# Formation energy and volume per atom of crystals with the zinc-blende structure

I calculated the formation energy and volume per atom of 11 crystals with the zinc-blende structure with PET-MAD-S 1.6. The program used was UPET. The results are collected in the table.

```
crystal,formation energy (eV/atom),volume per atom (Å³)
BiAs,0.35,37.0
GeS,0.10,28.0
CdAs,0.15,27.6
InP,-0.37,25.7
AgSe,0.08,25.7
TiGe,0.44,24.5
NbP,-0.18,21.7
AlP,-0.74,20.5
GaP,-0.52,20.2
CuCl,-0.55,19.1
BP,-0.50,11.7
```

Most crystals with a larger volume per atom also show a higher formation energy. This does not have to hold for every pair. One exception can be seen when GeS is compared with TiGe. GeS has the larger volume per atom, 28.0 Å³ against 24.5 Å³. But its formation energy is lower, 0.10 eV/atom against 0.44 eV/atom.

In the series BP 11.7 Å³, AlP 20.5 Å³, GaP 20.2 Å³, InP 25.7 Å³, one element is replaced by the next one down its group. The volume per atom rises at some steps and falls at others. The 5 crystals that contain phosphorus have a mean volume per atom of 20.0 Å³. The other crystals have a mean volume per atom of 27.0 Å³.